Table of Grüneisen parameter, linear thermal expansion coefficient at 300 K and density for crystals of the CsCl type

Below are Grüneisen parameter, linear thermal expansion coefficient at 300 K and density for 14 crystals of the CsCl type. Every value comes from PET-OMAD-S calculations done in UPET.

```
crystal  Grüneisen parameter at 300 K  linear thermal expansion at 300 K (×10⁻⁶/K)  density (g/cm³)
ScPt                              2.7                                         15.0            11.52
CuPd                              2.3                                         14.1            10.87
GaRu                              2.2                                         10.5            10.63
MnSi                              2.0                                          9.5             6.50
TiMo                              1.8                                          9.3             7.82
SrHg                              1.7                                         25.3             7.98
YRh                               1.7                                         10.7             8.25
ScNi                              1.7                                         13.0             5.66
ScRu                              1.6                                          9.0             7.66
LuZn                              1.5                                         13.9             9.93
CaCd                              1.4                                         20.1             4.74
MgSc                              1.3                                         16.0             2.54
BaLi                              0.4                                         13.8             2.95
BaSr                             −0.4                                         −9.5             3.38
```

On the whole, Grüneisen parameter and density rise together. Where the Grüneisen parameter is larger, the density is mostly higher too. Compared with LuZn, MnSi has a larger Grüneisen parameter, 2.0 against 1.5, and nevertheless a lower density, 6.50 g/cm³ against 9.93 g/cm³. At the top of the range sits ScPt, with a density of 11.52 g/cm³. MgSc is at the bottom with 2.54 g/cm³.